A table of maximum atomic spin moment and maximum gap near the Fermi level for point defects in crystals that contain magnesium

This table gathers maximum atomic spin moment and maximum gap near the Fermi level for 8 point defects in crystals that contain magnesium. All of them came from r2SCAN calculations run in VASP. All crystal structures had been relaxed beforehand using PBE.

```
crystal     crystal structure                                                             defect  max. spin moment of an atom (μB)  max. gap near the Fermi level (eV)
Mg3ZnF8                  Pmmm                                         Ag-doped, cell of 36 atoms                              0.64                                3.94
Mg2B2O5                   P-1                                                              10% N                              0.60                                2.89
MgCl2                P4_2/mnm  Te-doped, −1% biaxial strain in the (001) plane, cell of 24 atoms                              0.49                                2.70
Mg4SiGeO8                P3m1                                                           12.5% Ag                              0.48                                2.61
MgV2O6                   C2/m                          O vacancy (3-fold site), cell of 26 atoms                              1.41                                2.30
Mg3Zn2CdS6               P3m1                                                            16.7% I                              0.28                                1.34
MgCdO2                   P3m1                                       Cd vacancy, cell of 35 atoms                              0.35                                1.20
MgHgS2                    R3m                                         As-doped, cell of 28 atoms                              0.21                                0.94
```

The maximum gap near the Fermi level and the maximum atomic spin moment tended to go up together in this table. One exception was Mg2B2O5 with 10% N compared with the O vacancy in MgV2O6. Its maximum gap near the Fermi level was larger, at 2.89 eV versus 2.30 eV, but its maximum atomic spin moment, at 0.60 μB, was smaller than the 1.41 μB of the O vacancy in MgV2O6. The largest maximum gap near the Fermi level belonged to Ag-doped Mg3ZnF8 (3.94 eV), the smallest to As-doped MgHgS2 (0.94 eV).